**Values of density, mean nearest-neighbour distance and band gap in a set of crystals that contain oxygen**

For 9 crystals that contain oxygen, the density, mean nearest-neighbour distance and band gap were calculated with HISS+SOC using the unnamed plane-wave code, and the results are collected below. These results do not establish that every crystal listed can be made. Some exist only as computed structures.

\begin{tabular}{lrrrr}
\hline
crystal & structure & density (g/cm³) & mean nearest-neighbour distance (Å) & band gap (eV) \\
\hline
PdIrO2 & R-3m & 11.1 & 1.9991 & 0.00 \\
Ba2IrO4 & I4/mmm & 8.3 & 2.2037 & 0.00 \\
BaO & P6\_3/mmc & 5.2 & 2.6091 & 4.05 \\
MgSb2O6 & C2/m & 5.6 & 1.9130 & 4.57 \\
Ba2ZnWO6 & Fm-3m & 7.8 & 2.1210 & 5.30 \\
Sr2ZnWO6 & I4/m & 7.0 & 2.0542 & 5.38 \\
Ca2ZnWO6 & I4/m & 6.1 & 2.0108 & 5.43 \\
MgAs2O6 & C2/m & 4.0 & 1.6977 & 6.00 \\
BeO & rock salt & 3.6 & 1.7988 & 11.70 \\
\hline
\end{tabular}

Crystals with a larger band gap tend to have a lower density. Compared with BaO, Sr2ZnWO6 has a larger band gap (5.38 eV versus 4.05 eV) and yet a higher density (7.0 g/cm³ versus 5.2 g/cm³).